Computed formation energy and maximum atomic spin moment of crystals of three elements

Calculations with VASP 6.6.1 at the PBE+U level supply the formation energy and maximum atomic spin moment of the 15 crystals of three elements assembled in the table. The column of mean atomic masses derives from the formulas and not from the calculations.

| crystal | formation energy (eV/atom) | mean atomic mass (u) | max. spin moment of an atom (μB) |
|---|---|---|---|
| Ba2Mn2O5 (Ima2) | −2.492 | 52 | 4.11 |
| LiMnO2 (Fddd) | −2.168 | 23 | 3.81 |
| Mn2S3O9 (P6_3/m) | −1.768 | 25 | 4.44 |
| Ni3As4O14 (P-1) | −1.426 | 33 | 1.76 |
| MnPtO3 (R-3) | −1.408 | 60 | 4.57 |
| LiCo11O17 (R3m) | −1.306 | 32 | 2.65 |
| MgNi5O8 (F-43m) | −1.298 | 32 | 2.00 |
| Ni7PbO12 (R-3) | −0.960 | 41 | 1.72 |
| Eu3Pd20Si6 (Fm-3m) | −0.699 | 95 | 6.70 |
| Eu6Co6P17 (I-43m) | −0.656 | 62 | 6.67 |
| Ni3AgO4 (Fm-3m) | −0.592 | 43 | 1.65 |
| Eu2Zn3Ge (Pmc2_1) | −0.392 | 95 | 6.74 |
| Gd2Zn6Si3 (P-62m) | −0.368 | 72 | 6.93 |
| GdFe4B (P6/mmm) | −0.209 | 65 | 7.06 |
| Gd3AlCu8 (P6_3/mmc) | −0.204 | 84 | 7.00 |

At one end of the range of maximum atomic spin moments stands GdFe4B with 7.06 μB, at the other Ni3AgO4 with 1.65 μB. Taken together, the entries show the maximum atomic spin moment growing with the mean atomic mass in most cases, so that a higher mean atomic mass mostly goes with a larger maximum atomic spin moment. One departure from the trend concerns Ni3AgO4 and LiMnO2. Although the mean atomic mass of Ni3AgO4 is higher, at 43 u compared with 23 u, its maximum atomic spin moment is smaller, 1.65 μB against 3.81 μB. A mean maximum atomic spin moment of 2.97 μB is found for the 9 crystals that contain oxygen, whereas the others reach an average of 6.85 μB.